Crystals that contain cadmium: density, mean nearest-neighbour distance and minimum direct gap

Below are density, mean nearest-neighbour distance and minimum direct gap for 12 crystals that contain cadmium. They come from calculations with WC, carried out in GPAW. The mean atomic mass needs no calculation, since it follows from the formula of each crystal.

| crystal | density (g/cm³) | mean nearest-neighbour distance (Å) | mean atomic mass (u) | minimum direct gap (eV) |
|---|---|---|---|---|
| SrCd2As2 (P-3m1) | 6.1 | 2.795 | 92.46 | 0.16 |
| ZnAl4CdO8 (F-43m) | 4.9 | 1.943 | 29.55 | 3.18 |
| Cd6SeS5 (P3m1) | 5.0 | 2.528 | 76.14 | 0.65 |
| LiCdCl3 (cubic perovskite) | 2.8 | 2.765 | 45.14 | 2.72 |
| CdSe (zinc blende) | 5.7 | 2.631 | 95.69 | 0.45 |
| ZnCdSe2 (P-4m2) | 5.6 | 2.497 | 83.93 | 0.70 |
| Cd2SeS (P-4m2) | 5.3 | 2.555 | 83.96 | 0.66 |
| Zn3Cd3Se2S4 (P3m1) | 4.9 | 2.415 | 68.30 | 1.08 |
| MgCd2F6 (P-3m1) | 5.6 | 2.203 | 40.35 | 3.83 |
| ZnCdHgTe3 (Imm2) | 6.6 | 2.723 | 126.86 | 0.25 |
| MgCdSeS (P3m1) | 4.1 | 2.497 | 61.94 | 1.59 |
| MgCd2Se3 (P3m1) | 4.9 | 2.602 | 81.01 | 0.92 |

- In most pairs of crystals, the one with the higher mean atomic mass has the smaller minimum direct gap.
- The tendency does not hold for ZnCdSe2 and Cd6SeS5. Although ZnCdSe2 has the higher mean atomic mass, 83.93 u compared with 76.14 u, its minimum direct gap of 0.70 eV is larger than the 0.65 eV of Cd6SeS5.
- For the 7 entries that contain selenium, the mean minimum direct gap is 0.86 eV. The remaining entries give 2.03 eV.